**Values of ionisation energy, minimum direct gap and electron affinity for a set of films with (11-20) faces**

This table lists the ionisation energy, minimum direct gap and electron affinity of 12 films with (11-20) faces. All values were calculated with PBE0@PBE in GPAW. Before these calculations, each structure was relaxed with r2SCAN.

| crystal | crystal structure | film | ionisation energy (eV) | minimum direct gap (eV) | electron affinity (eV) |
|---|---|---|---|---|---|
| MgBeSe2(11-20) | P3m1 | 5.8 Å | 6.87 | 4.590 | 2.4 |
| MgTe(11-20) | wurtzite | 9.1 Å | 6.77 | 4.164 | 2.6 |
| GaAs(11-20) | wurtzite | 4.1 Å | 6.29 | 3.209 | 3.1 |
| Cd2HgS3(11-20) | P3m1 | 6.2 Å | 6.77 | 2.994 | 3.8 |
| In2AsP(11-20) | P3m1 | 6.3 Å | 6.06 | 2.550 | 3.6 |
| KBiS2(11-20) | R-3m | 10.2 Å | 5.13 | 2.493 | 2.6 |
| Al2InBP4(11-20) | P3m1 | 9.4 Å | 5.75 | 2.388 | 3.4 |
| HfSiC2(11-20) | R3m | 6.6 Å | 4.54 | 2.356 | 2.3 |
| NaSnP(11-20) | P6_3mc | 5.9 Å | 4.84 | 2.170 | 2.7 |
| Al4SbAs2P(11-20) | P3m1 | 6.1 Å | 5.93 | 2.047 | 3.9 |
| Al2GaAs3(11-20) | P3m1 | 6.0 Å | 6.05 | 1.876 | 4.4 |
| CaGaGeH(11-20) | P3m1 | 10.4 Å | 4.60 | 1.773 | 3.1 |

For MgBeSe2(11-20) the minimum direct gap is 4.590 eV. No crystal in the table goes above that. For CaGaGeH(11-20) it is 1.773 eV, and none goes below. Now compare minimum direct gap and ionisation energy. Crystals with a larger minimum direct gap mostly have a higher ionisation energy as well. This is a tendency, not a strict rule.

Not every pair follows the trend. For KBiS2(11-20) the minimum direct gap is 2.493 eV and the ionisation energy is 5.13 eV. For Al2GaAs3(11-20) they are 1.876 eV and 6.05 eV. So KBiS2(11-20) has the larger minimum direct gap, but its ionisation energy is lower. The mean minimum direct gap is 2.104 eV for the 3 crystals that contain aluminium. It is 2.922 eV for the others in the table. Al2InBP4(11-20) and HfSiC2(11-20) have nearly equal minimum direct gap, 2.388 eV and 2.356 eV. Yet for Al2InBP4(11-20) the ionisation energy is 5.75 eV, and for HfSiC2(11-20) it is 4.54 eV.